Point defects in crystals that contain silicon: calculated distance to the site's neighbours and substitution energy

The values of distance to the site's neighbours and substitution energy below were calculated, not measured. They cover 8 point defects in crystals that contain silicon and were obtained with MACE-MPA-0 in MACE.

```
crystal     crystal structure                      defect  mean distance to neighbours (Å)  substitution energy (eV)
Si3As4                   P31c  Ga-doped, cell of 28 atoms                            2.493                      −0.4
Si                   I4_1/amd  Ga-doped, cell of 32 atoms                            2.624                       0.2
Si2GeN4                    Pm  In-doped, cell of 28 atoms                            2.053                       3.2
SiGe                    P-6m2  Ga-doped, cell of 72 atoms                            2.427                       0.3
Si4Ge5Sn                   Cm   B-doped, cell of 30 atoms                            2.137                       1.1
ZrHfSi2O8               I-4m2  Bi-doped, cell of 36 atoms                            2.086                       8.6
Ge2SiN4                   R3m  In-doped, cell of 28 atoms                            2.176                       3.9
TiTaSi2Ge2                 C2  Nb-doped, cell of 36 atoms                            2.907                      −0.4
```

Where the substitution energy is higher, the distance to the site's neighbours is usually smaller. One exception involves Ga-doped Si and Ga-doped Si3As4. Of the two, Ga-doped Si has the higher substitution energy, 0.2 eV to −0.4 eV. Its distance to the site's neighbours, at 2.624 Å, is larger than the 2.493 Å of Ga-doped Si3As4. Defects here are neutral. Atoms added or removed are exchanged with the pure elements.